This table collects the densities of 14 crystals that contain titanium. The values come from LDA calculations carried out in VASP 6.6.1. The mean atomic mass follows directly from each formula and is not a calculated quantity.

```
crystal             density (g/cm³)  mean atomic mass (u)
TiO2 (C2)                      1.82                  26.6
Ti2SiGe (P-6m2)                4.94                  49.1
Ti2NiPtSi4 (Pm)                6.77                  57.7
HfTi2C3 (Immm)                 8.16                  51.7
Ba2TiPbO6 (P4/mmm)             7.43                  62.6
TiTaCrC (P-3m1)                9.79                  73.2
Ti2SiN (P6_3/mmc)              4.85                  34.5
TiWC2 (R-3m)                  10.75                  63.9
ZrTiGe2 (Amm2)                 7.01                  71.1
ScTi6Ta (P-6m2)                6.31                  64.1
TiMo3N4 (P-3m1)                8.49                  49.0
SrTi2PbO6 (Fm-3m)              6.94                  48.7
TiSi7C8 (P3m1)                 3.37                  21.3
TiNbAl2 (Heusler)              5.15                  48.7
```

A higher mean atomic mass generally goes with a higher density. The trend does not hold for ScTi6Ta against TiMo3N4. Although ScTi6Ta has a higher mean atomic mass, 64.1 u compared with 49.0 u, its density of 6.31 g/cm³ is lower than the 8.49 g/cm³ of TiMo3N4. The lower density of ScTi6Ta follows from the room its atoms occupy, 16.878 Å³ per atom against 9.581 Å³ for TiMo3N4. This outweighs their greater mass, since density is mean atomic mass divided by volume per atom. Of all entries, TiWC2 has the highest density, at 10.75 g/cm³. TiO2 has the lowest, at 1.82 g/cm³.